Below are Fermi velocity and minimum optical phonon frequency for 13 crystals of two elements. All values come from PBEsol calculations run in Quantum ESPRESSO 7.5.

| crystal | structure | mean Fermi velocity (×10⁵ m/s) | min. optical phonon at Γ (cm⁻¹) |
|---|---|---|---|
| Ni3Au | Cu3Au type | 2.2 | 142.8 |
| CuSe | P4_2/mmc | 7.7 | 107.8 |
| VPd2 | Immm | 4.0 | 142.0 |
| CdAu3 | Cu3Au type | 11.8 | 75.5 |
| ScCu2 | I4/mmm | 5.0 | 164.8 |
| LaHg2 | P6/mmm | 5.6 | 47.3 |
| NbSi2 | I4/mmm | 6.7 | 269.0 |
| CoAu3 | Cu3Au type | 1.9 | 83.2 |
| TaMo2 | CdI2 type | 7.3 | 166.5 |
| WSi | WC type | 4.9 | 330.6 |
| Ta2Ni | antifluorite | 3.2 | 160.2 |
| TiIr3 | Cu3Au type | 4.9 | 133.5 |
| CoPd | WC type | 3.4 | 143.3 |

Compared crystal by crystal, Fermi velocity and minimum optical phonon frequency follow no recognizable pattern. The highest minimum optical phonon frequency belongs to WSi with 330.6 cm⁻¹, the lowest minimum optical phonon frequency to LaHg2 with 47.3 cm⁻¹.